Table of lattice parameter a and effective hole mass for crystals of space group Fm-3m that contain oxygen

In this experiment 11 crystals of space group Fm-3m that contain oxygen were calculated with PBEsol in GPAW, and their lattice parameter a and effective hole mass are set out below.

| crystal | a (Å) | hole mass (mₑ) |
|---|---|---|
| Ca2TaBiO6 | 8.4373 | 0.34 |
| Ba2HfPbO6 | 8.4330 | 1.16 |
| Ba2SrSeO6 | 8.3537 | 1.80 |
| ZrSn2PbO6 | 8.3175 | 0.45 |
| Sr2HfSnO6 | 8.1660 | 1.17 |
| Ba2SrSO6 | 8.1520 | 1.94 |
| ScTaSn2O6 | 8.0735 | 0.37 |
| Sr2ZrTiO6 | 8.0177 | 1.21 |
| BaSrTi2O6 | 7.8848 | 1.11 |
| SnAsO3 | 7.8698 | 0.88 |
| Ti2SnPbO6 | 7.8272 | 0.38 |

Ca2TaBiO6 shows the largest lattice parameter a in the table (8.4373 Å), Ti2SnPbO6 the smallest (7.8272 Å). Whether the lattice parameter a is high or low tells little about the effective hole mass of these crystals. Averaged over the 3 crystals that contain titanium, the lattice parameter a is 7.9099 Å, against 8.2254 Å for the others. Similar values of lattice parameter a need not imply similar values of effective hole mass: Sr2HfSnO6 and Ba2SrSO6 have 8.1660 Å and 8.1520 Å, but 1.17 mₑ and 1.94 mₑ.